I calculated the density of states near the Fermi level and work function of 10 films that contain silicon with LDA in GPAW, and the table below lists the results. I used structures relaxed with PBEsol as input for these calculations.

| crystal | crystal structure | film | DOS within 0.2 eV of the Fermi level (states/eV per atom) | work function (eV) |
|---|---|---|---|---|
| Si3C(11-20) | – | 8 Å, Si at the surface | 0.29 | 4.83 |
| AlMoSi(0001) | P3_212 | 11.0 Å | 0.66 | 4.34 |
| ZrTiSi2(100) | – | 7 Å, Zr at the surface | 0.54 | 3.79 |
| TaWSi2Ge2(010) | Amm2 | 7.0 Å | 0.67 | 4.59 |
| Ti2SiGe(100) | C2/m | 8.7 Å | 0.73 | 3.96 |
| Pt4Si2GeSn(100) | – | 7 Å, Sn at the surface | 0.40 | 4.93 |
| NiSi2(111) | fluorite | 15.6 Å | 0.33 | 4.76 |
| TaSiAs(100) | P4/nmm | 8.7 Å | 0.48 | 4.82 |
| HfTiSi2(100) | Pmn2_1 | 7.4 Å | 0.61 | 4.03 |
| Ni2PtSi3(001) | – | 8 Å, Pt at the surface | 0.38 | 4.90 |

In this set the work function is smallest for ZrTiSi2(100) (3.79 eV) and largest for Pt4Si2GeSn(100) (4.93 eV). I see the density of states near the Fermi level and the work function moving in opposite directions in most cases: a crystal with a higher density of states near the Fermi level usually has a smaller work function.

Compare TaWSi2Ge2(010) with ZrTiSi2(100): the first has the higher density of states near the Fermi level (0.67 states/eV per atom against 0.54 states/eV per atom) and still the larger work function (4.59 eV against 3.79 eV). Mean work function: 3.93 eV over the 3 crystals that contain titanium, 4.74 eV over the rest.